Carbon-doped crystals and their density of states near the Fermi level and substitution energy

We calculated the density of states near the Fermi level and substitution energy of 13 carbon-doped crystals with PBEsol, using SIESTA 5.4.2, and the results are collected in the table.

| crystal | crystal structure | defect | DOS within 0.4 eV of the Fermi level (states/eV per atom) | substitution energy (eV) |
|---|---|---|---|---|
| Ti3Zn3N | Fd-3m | C-doped, cell of 28 atoms | 0.706 | 2.64 |
| TiMoN2 | P-3m1 | C-doped, cell of 36 atoms | 0.385 | 2.50 |
| ZrN | NiAs type | C-doped, cell of 36 atoms | 0.329 | 2.49 |
| ZrTi4N5 | I4/m | C-doped, cell of 30 atoms | 0.403 | 2.17 |
| Zr3HfN4 | Pm-3m | C-doped, cell of 32 atoms | 0.297 | 2.08 |
| TaNbN2 | P-6 | C-doped, cell of 36 atoms | 0.101 | 2.07 |
| Zr5HfN6 | P2/m | C-doped, cell of 24 atoms | 0.297 | 2.04 |
| V2N | P-31m | C-doped, cell of 27 atoms | 0.558 | 1.97 |
| ZrHfN2 | P4/mmm | C-doped, cell of 32 atoms | 0.290 | 1.92 |
| MoN | P6_3mc | C-doped, cell of 32 atoms | 0.428 | 1.57 |
| TiMoN | P3m1 | C-doped, cell of 27 atoms | 0.406 | 1.51 |
| WMoN2 | P6_3/mmc | C-doped, cell of 32 atoms | 0.383 | 0.74 |
| TaWMoN3 | P3m1 | C-doped, cell of 24 atoms | 0.425 | 0.20 |

We see no systematic link between the substitution energy and the density of states near the Fermi level among these crystals. Here the defects are neutral, and the energies refer to exchange of atoms with the pure elements.